This table gives the distance to the site's neighbours and change in volume per atom of 18 point defects in crystals that contain niobium as calculated with MACE-MPA-0 in MACE.

```
crystal      crystal structure                                              defect  mean distance to neighbours (Å)  change in volume (%)
SrZrNb2O8                   C2                                            6.25% As                             2.32                15.340
Nb2CN                     R-3m                          Sb-doped, cell of 28 atoms                             2.38                 2.182
NbTl3S4                  I-43m                                            8.33% Hg                             3.40                 1.272
HfNb5N6                  P-6m2                                             16.7% C                             2.22                 1.190
Nb2W3Mo2                  Fmm2                                              25% Ta                             2.78                 0.950
Ta3NbO10                    Pm                                                5% F                             2.12                 0.825
LaNbO4                  I4_1/a                          Hf-doped, cell of 48 atoms                             1.99                 0.724
NbMo2                CdI2 type  16.7% Sn, +2.4% biaxial strain in the (0001) plane                             2.85                 0.696
Ti4NbRu5                  P4/m                          Ta-doped, cell of 30 atoms                             2.69                 0.530
TiNb3N4                   Imm2                                                5% C                             2.21                 0.302
Ba2LaNbO6                 C2/m                                            16.7% Sn                             2.11                 0.227
NbN                    WC type    3.7% C, −0.5% biaxial strain in the (0001) plane                             2.23                 0.112
Ta2NbP3                   Amm2                          Ti-doped, cell of 30 atoms                             2.48                -0.077
ScNbPb2O6                 Amm2                                             8.33% N                             2.19                -0.117
TaNb5As3P3                  Cm                                            11.1% Si                             2.59                -0.125
TiNbO4                    Imm2                                             6.25% N                             1.97                -0.129
TiNbAl2Ru4                R-3m                          Ge-doped, cell of 32 atoms                             2.65                -0.223
Nb4Co4Sn3Pb              P-43m                          As-doped, cell of 24 atoms                             2.49                -1.484
```

For this set of crystals, knowing the change in volume per atom says little about the distance to the site's neighbours. If only the 6 crystals that contain oxygen are taken, the mean distance to the site's neighbours is 2.12 Å. For the crystals that remain it is 2.58 Å. The largest distance to the site's neighbours in this set belongs to NbTl3S4 with 8.33% Hg (3.40 Å) and the smallest to TiNbO4 with 6.25% N (1.97 Å).